Electron affinity, minimum direct gap and ionisation energy of sheets that contain selenium

Each row gives one of 16 sheets that contain selenium. The columns hold the electron affinity, minimum direct gap and ionisation energy, as calculated with PBEsol in GPAW 26.7.0. The geometries used here come from an earlier relaxation with PBE+D3(BJ).

| crystal | form | electron affinity (eV) | minimum direct gap (eV) | ionisation energy (eV) |
|---|---|---|---|---|
| ZrHf2Se6 | 3 layers | 5.288 | 0.286 | 5.448 |
| Zr2HfSe6 | 2 layers | 5.258 | 0.391 | 5.497 |
| Hf2Se3S | 2 layers | 5.250 | 0.386 | 5.577 |
| Hf3Se2S4 | single layer | 5.136 | 0.915 | 5.888 |
| BiSbTeSe2 | 3 layers | 4.835 | 0.429 | 5.264 |
| PtSnSe4 | single layer | 4.701 | 1.228 | 5.462 |
| Bi2TeSe2 | 3 layers | 4.681 | 0.612 | 5.294 |
| PtSe2 | 2 layers | 4.664 | 0.754 | 4.840 |
| Pt2Se3S | single layer | 4.609 | 0.758 | 4.789 |
| InSe | turned 180°, Se over Se | 4.399 | 1.222 | 5.580 |
| LiHf2CuSe5 | 2 layers | 4.353 | 0.247 | 4.600 |
| Sc2CdSe4 | parallel, Se over a deeper Se | 4.336 | 1.323 | 5.549 |
| Al2SeS | single layer | 4.061 | 2.609 | 6.035 |
| WMoSe4 | 2 layers | 3.968 | 1.288 | 5.058 |
| WMoSe2S2 | single layer | 3.789 | 1.727 | 5.512 |
| MoSeS | 2 layers | 3.776 | 1.640 | 4.619 |

The minimum direct gap ranges from 0.247 eV for LiHf2CuSe5 to 2.609 eV for Al2SeS. A larger electron affinity usually goes with a smaller minimum direct gap here. This is a tendency, not a strict rule. Hf3Se2S4 has a larger electron affinity than LiHf2CuSe5, at 5.136 eV against 4.353 eV. Yet its minimum direct gap is larger, at 0.915 eV against 0.247 eV. A similar electron affinity does not mean a similar minimum direct gap. LiHf2CuSe5 has 4.353 eV and 0.247 eV, while Sc2CdSe4 has 4.336 eV and 1.323 eV.